# The volume per atom, degree of spin polarisation near the Fermi level and density of crystals that contain arsenic

This table gives calculated volume per atom, degree of spin polarisation near the Fermi level and density for 7 crystals that contain arsenic. The method is LDA, and the program is CP2K.

```
crystal             volume per atom (Å³)  degree of spin polarisation (%)  density (g/cm³)
MnAs (rock salt)                    15.9                              4.3              6.8
Mn2BiAs (P-6m2)                     17.9                              4.4              9.1
MnAs (zinc blende)                  20.9                             11.7              5.2
Mn2SbAs (P-6m2)                     16.7                             12.3              7.6
MnAs (P6_3/mmc)                     18.7                             15.2              5.8
VAsSe4 (P-6m2)                      20.5                             17.9              6.0
Cr2AsIBr2 (Pmm2)                    23.7                             94.7              5.4
```

There is a tendency for the volume per atom to be larger in crystals whose degree of spin polarisation near the Fermi level is higher. Compare MnAs (P6_3/mmc) with MnAs (zinc blende): a higher degree of spin polarisation near the Fermi level for MnAs (P6_3/mmc) (15.2 % against 11.7 %) comes with a smaller volume per atom (18.7 Å³ against 20.9 Å³).